## Calculated band gap, volume per atom and density of crystals that contain scandium

Ran 10 crystals that contain scandium in VASP 6.6.1 with PBEsol. The table lists the resulting band gap, volume per atom and density. Not computed: mean atomic mass. It is fixed by the formula.

| crystal | structure | band gap (eV) | volume per atom (Å³) | density (g/cm³) | mean atomic mass (u) |
|---|---|---|---|---|---|
| ScGaIn2Sb4 | P3m1 | 0.0 | 33.276 | 5.2 | 104 |
| MgScGaC2 | P-4m2 | 0.1 | 14.367 | 3.8 | 33 |
| Ba2ScTaO6 | Amm2 | 1.2 | 13.833 | 7.2 | 60 |
| CeScO3 | P3m1 | 0.0 | 12.965 | 6.0 | 47 |
| ScVPb2O6 | P4/mmm | 0.0 | 12.448 | 8.1 | 61 |
| LaSc4AlN6 | C2/m | 0.3 | 11.994 | 5.0 | 36 |
| ScNbB2 | Pmc2_1 | 0.0 | 11.973 | 5.5 | 40 |
| YSc4N5 | R-3m | 0.0 | 11.791 | 4.8 | 34 |
| YScAlN3 | P2/c | 0.3 | 11.320 | 5.0 | 34 |
| ScAlInN3 | P4mm | 0.0 | 10.885 | 5.8 | 38 |

ScVPb2O6 has the highest density in the table, 8.1 g/cm³. MgScGaC2 has the lowest, 3.8 g/cm³. Most crystals here follow one pattern. The higher the mean atomic mass, the higher the density. A few break it. One case that does not fit: ScGaIn2Sb4 against CeScO3. The mean atomic mass of ScGaIn2Sb4 is higher (104 u against 47 u). Its density is lower (5.2 g/cm³ against 6.0 g/cm³). Density of ScGaIn2Sb4 is lower than that of CeScO3. This is despite its heavier atoms. The reason is the volume per atom: 33.276 Å³ for ScGaIn2Sb4, 12.965 Å³ for CeScO3. Density is mean atomic mass divided by that volume. Average density: 7.1 g/cm³ over the 3 crystals that contain oxygen, 5.0 g/cm³ over all others. Expect the PBEsol band gaps to be smaller than measured ones, as they usually are.